Calculations with PBEsol in VASP 6.6.1 yield the maximum atomic spin moment and density of states near the Fermi level of the 10 crystals that contain copper in the table. Unlike the other columns, the mean atomic mass is fixed by the formula alone.

| crystal | structure | max. spin moment of an atom (μB) | mean atomic mass (u) | DOS within 0.2 eV of the Fermi level (states/eV per atom) |
|---|---|---|---|---|
| La2TiCuO6 | Fm-3m | 0.612 | 49 | 0.2 |
| CuF2 | P4_2/mnm | 0.728 | 34 | 0.4 |
| MnCuF4 | Cmmm | 4.166 | 32 | 0.4 |
| CoCu2SnS4 | I-42m | 1.844 | 54 | 0.5 |
| Zn2CdCuO4 | P3m1 | 0.151 | 46 | 0.5 |
| Cu2HgSnO4 | I-42m | 0.144 | 64 | 0.5 |
| Ca2MnCuO6 | P4/mmm | 1.991 | 29 | 0.6 |
| Fe2Cu2Te3S | C2 | 2.282 | 82 | 0.8 |
| AlGaCo2Cu2Ru2 | P4mm | 1.051 | 68 | 1.1 |
| Ni3Cu2 | I4/mmm | 0.457 | 61 | 1.3 |

Of the crystals listed, MnCuF4 has the largest maximum atomic spin moment, at 4.166 μB, and Cu2HgSnO4 the smallest maximum atomic spin moment, at 0.144 μB. Across these crystals, the mean atomic mass gives no clear indication of the maximum atomic spin moment.